### Films with (10-10) faces compared by mean nearest-neighbour distance, surface energy and work function

Each row of the table is one of 10 films with (10-10) faces, and the columns give the mean nearest-neighbour distance, surface energy and work function. These values were obtained by calculation with PBEsol in GPAW.

```
crystal         crystal structure    film  mean nearest-neighbour distance (Å)  surface energy (J/m²)  work function (eV)
In(10-10)                     hcp   8.7 Å                               3.2298                  0.427               4.091
Hf(10-10)                     hcp  11.0 Å                               3.0629                  2.063               3.974
Al5Mo(10-10)               P6_322   8.5 Å                               2.6665                  2.127               4.152
HfSi(10-10)             NiAs type  12.8 Å                               2.6638                  1.510               4.520
MnZnSe2(10-10)              P-3m1   6.5 Å                               2.6002                  0.456               4.914
NbW2(10-10)             CdI2 type   7.8 Å                               2.5893                  3.665               4.357
CoSn(10-10)                P6/mmm   7.5 Å                               2.5185                  1.466               4.246
CuRu(10-10)                  R-3m   6.0 Å                               2.5171                  2.483               4.777
TaC(10-10)                 P6_3mc   8.8 Å                               2.0333                  2.195               4.571
WN(10-10)                wurtzite   5.0 Å                               1.9060                  1.411               5.010
```

Of all the crystals listed, In(10-10) has the largest mean nearest-neighbour distance and WN(10-10) the smallest mean nearest-neighbour distance, with 3.2298 Å and 1.9060 Å. In this table, work function and mean nearest-neighbour distance tend to pull against each other, with a larger work function in most cases pairing with a smaller mean nearest-neighbour distance. Not every pair follows this rule. HfSi(10-10) has a larger work function than CoSn(10-10) (4.520 eV against 4.246 eV), yet its mean nearest-neighbour distance is larger: 2.6638 Å against 2.5185 Å. A second case worth looking at involves MnZnSe2(10-10) and TaC(10-10). Here MnZnSe2(10-10) has the larger work function, with 4.914 eV against 4.571 eV for TaC(10-10). Its mean nearest-neighbour distance, however, is larger, at 2.6002 Å compared with 2.0333 Å for TaC(10-10).